For 6 crystals that contain caesium, the electronic permittivity and band gap were calculated with PBE+D3(BJ) using Quantum ESPRESSO, and the results are given in the following table. Relaxation of the crystal structures had been carried out beforehand with PBE. The mean atomic mass was determined from the chemical formula and not from the calculations.

| crystal | electronic relative permittivity | band gap (eV) | mean atomic mass (u) |
|---|---|---|---|
| CsH (CsCl type) | 3.56 | 2.608 | 67.0 |
| CsRbClF (P4mm) | 2.18 | 4.793 | 68.2 |
| CsCl (CsCl type) | 2.74 | 5.006 | 84.2 |
| CsRbTeBr6 (F-43m) | 3.67 | 2.111 | 91.7 |
| CsBr (CsCl type) | 2.93 | 4.246 | 106.4 |
| CsI (CsCl type) | 3.20 | 3.676 | 129.9 |

The table showed a tendency for the electronic permittivity to be lower in crystals where the band gap was larger. Compared with CsRbClF, CsCl had a larger band gap, 5.006 eV against 4.793 eV, and yet a higher electronic permittivity, 2.74 against 2.18, contrary to the tendency.

Each step down the group in the series CsCl 2.74, CsBr 2.93, CsI 3.20 brought an increase in the electronic permittivity. The highest electronic permittivity in the table was that of CsRbTeBr6 (3.67), and the lowest was that of CsRbClF (2.18).